Values of formation energy, volume per atom and density for 13 crystals that contain potassium follow. They were calculated with PET-OMAD-S in UPET 0.3.1. The mean atomic mass column comes from the formula alone.

```
crystal     structure  mean atomic mass (u)  formation energy (eV/atom)  volume per atom (Å³)  density (g/cm³)
K2Be2AsP        P-6m2                    34                      -0.405                21.234            2.634
KGaS2           I-42d                    43                      -1.024                24.773            2.898
K2Pd3Se4         Fddd                    79                      -0.693                24.863            5.293
K2TiBr2Cl4       Imm2                    48                      -1.757                27.319            2.888
K2SnCl6        P4/mnc                    46                      -1.513                27.544            2.744
KSbS2            C2/c                    56                      -0.748                28.552            3.271
KSn2PCl6       P4/mmm                    52                      -0.581                29.690            2.909
KLaAl2As2          Pm                    64                      -0.467                30.466            3.468
K6ICl5           Cmmm                    45                      -1.894                32.836            2.270
K4HgP2           R-3m                    60                      -0.376                34.729            2.862
Cs3KCl4         Pm-3m                    72                      -1.981                38.974            3.087
K4HI3           Pm-3m                    67                      -1.183                40.225            2.777
K2AuBiI6        Fm-3m                   125                      -0.827                41.332            5.004
```

At 5.293 g/cm³, the density of K2Pd3Se4 is the highest density in the table. At 2.270 g/cm³, that of K6ICl5 is the lowest density. On the whole, the density is higher where the mean atomic mass is higher. Compared with KSn2PCl6, K4HI3 has the higher mean atomic mass (67 u against 52 u), yet its density of 2.777 g/cm³ is lower than the 2.909 g/cm³ of KSn2PCl6. Although its atoms are heavier, K4HI3 is the less dense of the two. Its volume per atom, 40.225 Å³ against 29.690 Å³ for KSn2PCl6, accounts for this.